All 19 films that contain titanium in the table were calculated in VASP 6.6.1 with PBEsol, and the surface energy and density of states near the Fermi level given are the resulting values.

```
crystal         crystal structure    film  surface energy (J/m²)  DOS within 0.2 eV of the Fermi level (states/eV per atom)
Ti4MoN5(100)                 C2/m  12.9 Å                   2.93                                                        0.4
TiW(100)                     Cmmm  11.0 Å                   2.89                                                        1.3
TiRu(110)               CsCl type   6.5 Å                   2.87                                                        0.8
TiN(10-10)              NiAs type  10.1 Å                   2.48                                                        0.4
HfTiSiC(100)               Pmn2_1   9.1 Å                   2.34                                                        0.7
Ti3Al2Ga(100)                C2/m   4.2 Å                   2.30                                                        1.5
HfTiN2(11-20)               P-6m2   7.4 Å                   2.26                                                        0.5
Ti2Mo2CN(100)                Imm2   6.3 Å                   2.24                                                        0.9
TiWSi2Ge2(110)               F222   6.2 Å                   2.14                                                        0.6
TiTaSi2(010)                P-6m2   5.8 Å                   2.09                                                        0.8
TiSi2(001)                   Fddd   4.3 Å                   2.07                                                        0.8
TiPtSi2(100)               Pmn2_1   5.3 Å                   1.95                                                        0.9
Ti2Si3Ge(110)              C222_1   6.0 Å                   1.90                                                        0.8
Ti3Sn(0001)              P6_3/mmc   9.4 Å                   1.73                                                        1.5
TiH2(101)                  I4/mmm   5.0 Å                   1.54                                                        0.7
Ti4CN3(110)                P4/mmm   6.3 Å                   1.54                                                        0.3
TiAl3Cu(11-20)               P3m1   4.2 Å                   1.41                                                        0.8
TiNbGe2(010)                 Cmmm   9.4 Å                   1.24                                                        0.7
TiNbO4(100)                 I-4m2   7.8 Å                   0.67                                                        0.2
```

Set against each other, the surface energy and the density of states near the Fermi level of these crystals show no clear connection. The surface energy ranges from 0.67 J/m² for TiNbO4(100) up to 2.93 J/m² for Ti4MoN5(100). Ti4MoN5(100) and TiW(100) have almost the same surface energy (2.93 J/m² and 2.89 J/m²), but their density of states near the Fermi level differs clearly: 0.4 states/eV per atom against 1.3 states/eV per atom.